**The elastic constant C11 and minimum direct gap of crystals that contain sodium**

The table lists the elastic constant C11 and minimum direct gap of 8 crystals that contain sodium, calculated with AM05 in SIESTA.

```
crystal            C11 (GPa)  minimum direct gap (eV)
NaLiHgTe2 (P-4m2)      50.56                    0.464
NaMgSb (P4/nmm)        63.70                    1.137
NaCaLaCl6 (P312)       41.70                    4.445
Na2Cd3Te4 (P-43m)      41.22                    1.037
Na2Se (Pn-3m)          13.08                    1.609
Na3AgO2 (R-3m)         57.93                    1.615
NaH (rock salt)        41.96                    4.533
NaCaLaBr6 (P312)       34.02                    3.701
```

Across these crystals, the elastic constant C11 gives no clear indication of the minimum direct gap. The elastic constant C11 hardly separates Na2Cd3Te4 from NaH, at 41.22 GPa and 41.96 GPa, while the minimum direct gap does, at 1.037 eV and 4.533 eV. No crystal in the table exceeds the elastic constant C11 of NaMgSb (63.70 GPa), and none falls below that of Na2Se (13.08 GPa).